# Calculated Young's modulus, longitudinal speed of sound and formation energy of crystals of four elements

Here we present Young's modulus, longitudinal speed of sound and formation energy for 15 crystals of four elements, all calculated with PET-OMat-S in UPET 0.3.1.

```
crystal,Young's modulus (GPa),longitudinal speed of sound (km/s),formation energy (eV/atom)
Mg4CdSe4S (Imm2),43,4.421,-1.1417
HfCr2AlN4 (P2/m),400,7.693,-0.9583
Mg6Te4SeS (Cm),81,4.641,-0.9404
ZrHfTi2Si4 (Pm),222,6.612,-0.8122
MgCd3HgS5 (R3m),47,4.043,-0.6925
TaCu3SeS3 (R3m),58,3.619,-0.6054
HfNiPt2Si4 (Pm),96,4.352,-0.5064
AlGa5As4P2 (P1),102,5.176,-0.3836
HfTaSi3Ge (Cm),171,5.038,-0.3722
La3Fe4Ru4B6 (Fmm2),177,5.644,-0.3422
MgSnSbP (I2_12_12_1),52,4.106,-0.1901
AlIn2BiAs2 (Cm),56,3.632,-0.1620
Ga3InAs2N2 (P3m1),61,4.262,0.0095
Ga2InSbN2 (I-4m2),49,4.159,0.0892
Co2NiCu2Ru3 (C222),231,5.501,0.2161
```

No clear trend links the longitudinal speed of sound to the formation energy within this table. For the 3 crystals that contain selenium, the formation energy averages −0.8958 eV/atom. The other crystals average −0.3421 eV/atom.